For 17 crystals of space group P-4m2 that contain sulfur, the shear modulus and lattice parameter a listed here were calculated with PBEsol, using VASP 6.6.1.

| crystal | shear modulus (GPa) | a (Å) |
|---|---|---|
| Zn4Se3S | 29.80 | 3.94 |
| Zn2SeS | 31.07 | 3.89 |
| Hg2TeS | 11.73 | 4.40 |
| MgCd3S4 | 17.48 | 4.10 |
| ZnCd2HgS4 | 19.80 | 4.03 |
| BeCuS2 | 35.76 | 3.41 |
| CsKMgS2 | 8.51 | 4.66 |
| BeHgS2 | 31.31 | 3.69 |
| Cd3HgS4 | 17.09 | 4.14 |
| ZnBeS2 | 46.59 | 3.59 |
| Al3CuP2S2 | 39.09 | 3.80 |
| Hg4Se3S | 14.47 | 4.30 |
| Hg4TeS3 | 13.03 | 4.29 |
| MgHgS2 | 16.69 | 4.11 |
| CuInS2 | 26.38 | 3.91 |
| Be2SeS | 59.38 | 3.53 |
| Cd4TeSeS2 | 15.36 | 4.30 |

Across the table, the shear modulus is highest for Be2SeS (59.38 GPa) and lowest for CsKMgS2 (8.51 GPa). Where the shear modulus is higher, the lattice parameter a is usually smaller. One exception is ZnBeS2: its shear modulus is higher than that of BeCuS2 (46.59 GPa against 35.76 GPa), yet its lattice parameter a, 3.59 Å, is larger than that of BeCuS2, 3.41 Å. The 4 crystals that contain beryllium have a mean shear modulus of 43.26 GPa, the others one of 20.04 GPa.